For 8 crystals of four elements we collect here the volume per atom and density, obtained from calculations with r2SCAN in GPAW. The mean atomic mass is included for reference. It comes from the formula, not from the calculations.

```
crystal     structure  volume per atom (Å³)  density (g/cm³)  mean atomic mass (u)
AlIn2BN4           Pm                11.348             5.92                    40
SnPbB2O6          R-3                12.075             6.10                    44
HfV2SiC4         P3m1                12.154             6.09                    45
SrCaTa2O6        Imm2                12.724             7.64                    59
NbAl5AgW2        Fmm2                15.983             8.12                    78
Zn2Hg2SeS3       Pmm2                23.420             6.27                    88
Y2MgAg2Sn        P3m1                24.021             6.18                    89
AlIn2SbP2        P3m1                26.759             4.55                    73
```

There is a general tendency for the mean atomic mass to be higher where the volume per atom is larger. The tendency breaks down for AlIn2SbP2 and Zn2Hg2SeS3: AlIn2SbP2 has the larger volume per atom of the two (26.759 Å³ against 23.420 Å³), yet its mean atomic mass (73 u) is lower than that of Zn2Hg2SeS3 (88 u). The volume per atom spans a range from 11.348 Å³ for AlIn2BN4 to 26.759 Å³ for AlIn2SbP2.